## Table of volume per atom, density and density of states near the Fermi level for crystals of space group P-3m1 that contain gold

Here is a table of 14 crystals of space group P-3m1 that contain gold with their volume per atom, density and density of states near the Fermi level, all calculated with PBE in GPAW.

```
crystal     volume per atom (Å³)  density (g/cm³)  DOS within 0.2 eV of the Fermi level (states/eV per atom)
MgAu2C2                   14.513             10.1                                                       0.55
In2Ni3Au                  15.099             11.0                                                       0.56
Au2PtSnO4                 15.445             10.4                                                       0.33
CuAu2                     16.444             15.4                                                       0.29
CoAuAs2                   17.169              9.8                                                       0.72
Au2SnPbO4                 17.551              9.3                                                       0.36
CuAuGe2                   18.007              9.4                                                       0.35
NiAuSn2                   20.180             10.1                                                       0.48
NiAuSb2                   20.907              9.9                                                       0.43
NiAu2PdSn4                21.103             10.2                                                       0.44
CuAuSb2                   22.026              9.5                                                       0.44
In2Au3                    22.028             12.4                                                       0.29
Au3Bi2                    25.274             13.3                                                       0.49
InAuSn2                   27.347              8.3                                                       0.37
```

I could not see any consistent connection between the densities and the volumes per atom in this set. Density is the mean atomic mass divided by the volume per atom. With the mass in u and the volume in Å³, multiply by 1.6605 to get g/cm³.